Crystals of three elements: volume per atom, degree of spin polarisation near the Fermi level and density

For 19 crystals of three elements, the volume per atom, degree of spin polarisation near the Fermi level and density were calculated in GPAW with PBEsol. The results are tabulated here.

| crystal | volume per atom (Å³) | degree of spin polarisation (%) | density (g/cm³) |
|---|---|---|---|
| CoRuSi (half-Heusler) | 13.5 | 0.6 | 7.74 |
| TiCo4Mo (F-43m) | 11.7 | 3.1 | 8.97 |
| CoMoSi4 (Cmmm) | 12.8 | 4.1 | 5.80 |
| V6AlGe (Pm-3) | 13.3 | 5.5 | 6.32 |
| Co3Ni3Ru2 (P4mm) | 11.1 | 6.1 | 10.33 |
| AlFe2Ir (P4/mmm) | 12.4 | 8.8 | 11.07 |
| MnCr3Te4 (P2/m) | 20.9 | 16.9 | 7.15 |
| TiCu2Pd (P4/mmm) | 13.5 | 24.5 | 8.68 |
| CaMn2Ge2 (I4/mmm) | 16.8 | 27.8 | 5.84 |
| ScHfMn4 (F-43m) | 13.5 | 41.0 | 9.06 |
| HfCo3C (Pm-3m) | 11.0 | 44.1 | 11.14 |
| Co3Cu2Ru (Pmmm) | 11.4 | 44.6 | 9.84 |
| VCrBi2 (P-3m1) | 21.7 | 57.2 | 9.95 |
| La2CrO4 (I4/mmm) | 13.0 | 63.6 | 7.20 |
| ZrTiSe4 (P4/mmm) | 21.7 | 69.3 | 5.81 |
| CeAu2Si2 (I4/mmm) | 18.6 | 74.6 | 10.55 |
| MnZnO2 (P-6m2) | 12.0 | 78.2 | 5.28 |
| TiVO4 (Cmmm) | 10.1 | 97.7 | 4.46 |
| CuSnO3 (R-3) | 11.3 | 99.7 | 6.79 |

Sorting by the degree of spin polarisation near the Fermi level gives no recognizable order in the density. Averaged over the 4 crystals that contain oxygen, the degree of spin polarisation near the Fermi level is 84.8 %. Averaged over the others, it is 28.5 %.